## Point defects in crystals that contain carbon and their computed distance to the site's neighbours and change in volume per atom

The table below lists distance to the site's neighbours and change in volume per atom for 8 point defects in crystals that contain carbon, all calculated with PBEsol in the unnamed code.

| crystal | crystal structure | defect | mean distance to neighbours (Å) | change in volume (%) |
|---|---|---|---|---|
| TaNbSi2C4 | P3m1 | Bi-doped, cell of 32 atoms | 2.30 | 3.924 |
| Nb4C3 | R-3m | Si-doped, cell of 28 atoms | 2.40 | 3.321 |
| Si6GeC5 | Cm | Bi-doped, cell of 48 atoms | 2.49 | 1.298 |
| HfMoCN | P3m1 | Sn-doped, cell of 36 atoms | 2.43 | 0.825 |
| Ti3AlC | Pm-3m | In-doped, cell of 35 atoms | 2.98 | 0.570 |
| TaSi4C5 | R3m | N-doped, cell of 40 atoms | 1.93 | -0.537 |
| GePb2C | P-4m2 | 12.5% P | 2.66 | -0.572 |
| Hf3GaC | Cmcm | 8.33% Mn | 2.08 | -2.494 |

For these crystals, the distance to the site's neighbours does not follow the change in volume per atom in any consistent way. The largest change in volume per atom in the table belongs to Bi-doped TaNbSi2C4 (3.924 %), the smallest to Hf3GaC with 8.33% Mn (-2.494 %).